This table lists the density, formation energy and mean nearest-neighbour distance of 10 crystals that contain lead. The values were calculated with PBEsol in VASP. The mean atomic mass depends only on the chemical formula. It is therefore not a calculated property.

| crystal | structure | mean atomic mass (u) | density (g/cm³) | formation energy (eV/atom) | mean nearest-neighbour distance (Å) |
|---|---|---|---|---|---|
| Si3Ge4Pb | Pmm2 | 73 | 5.2 | 0.1268 | 2.433 |
| Ge4PbS5 | I4/mmm | 66 | 5.3 | −0.2831 | 2.559 |
| Ag2SiPbS4 | Aem2 | 72 | 5.3 | −0.3047 | 2.302 |
| Si3Ge5Pb3C | P3m1 | 90 | 6.3 | 0.4469 | 2.405 |
| PbSb2O6 | R3 | 61 | 6.8 | −1.2594 | 2.057 |
| SnPbBi2O6 | R-3 | 84 | 8.6 | −1.3441 | 2.174 |
| GeSnPb4C4 | Imm2 | 107 | 8.8 | 1.1725 | 2.317 |
| RuPbO3 | P6_3/mmc | 71 | 9.5 | −1.0282 | 2.103 |
| GaPb2BiO6 | P4/mmm | 79 | 9.7 | −1.1825 | 2.138 |
| NiPbC | half-Heusler | 93 | 10.1 | 1.5273 | 2.457 |

- Among these crystals, the formation energy is highest for NiPbC, with 1.5273 eV/atom. It is lowest for SnPbBi2O6, with −1.3441 eV/atom.
- Crystals with a higher formation energy tend to have a larger mean nearest-neighbour distance as well. This is a general trend and not a strict rule.
- Comparing GeSnPb4C4 and Ge4PbS5 shows an exception. The formation energy is higher for GeSnPb4C4 (1.1725 eV/atom) than for Ge4PbS5 (−0.2831 eV/atom). The mean nearest-neighbour distance, however, is smaller for GeSnPb4C4 (2.317 Å) than for Ge4PbS5 (2.559 Å).
- The mean formation energy differs between two groups. It is 1.0489 eV/atom for the 3 crystals that contain carbon. It is −0.7536 eV/atom for the others.